The following table gives maximum atomic spin moment and density of states near the Fermi level for 13 point defects in crystals that contain nickel, as calculated by GPAW 26.7.0 at the PBE level. Before the property calculations, each structure was relaxed with PBEsol.

| crystal | crystal structure | defect | max. spin moment of an atom (μB) | DOS within 0.4 eV of the Fermi level (states/eV per atom) |
|---|---|---|---|---|
| FeNi2Pt | Cmmm | 25% Pd | 2.94 | 0.99 |
| CoNiPd | P3m1 | 25% Mn | 3.21 | 1.12 |
| Fe2Co2Ni7Pt | Pmm2 | 14.3% Cu | 2.82 | 0.99 |
| Al4Co2NiAg | Pmmm | 25% Au | 0.69 | 0.44 |
| Ni | fcc | 12.5% Mn | 3.09 | 1.22 |
| MnNi2Sn | Heusler | 25% Sb | 3.39 | 0.62 |
| FeCo4Ni | P3m1 | 25% Ga, +1% biaxial strain in the (0001) plane | 2.32 | 0.98 |
| NiCu3 | Cu3Au type | 16.7% Mn | 3.40 | 0.39 |
| ZrNi2 | cubic Laves | 25% Fe | 1.09 | 1.12 |
| Fe3Ni2 | P4/mmm | 16.7% Co | 2.51 | 0.92 |
| Fe2Co3Ni3 | P-4m2 | 16.7% Al | 2.70 | 0.89 |
| FeNi3 | Cmmm | 16.7% Cu | 2.66 | 0.98 |
| FeCoNiPd | Pmmm | 25% Ag | 2.87 | 0.94 |

Maximum atomic spin moment: maximum 3.40 μB for NiCu3 with 16.7% Mn, minimum 0.69 μB for Al4Co2NiAg with 25% Au. Across the listed crystals, maximum atomic spin moment and density of states near the Fermi level vary without a clear connection.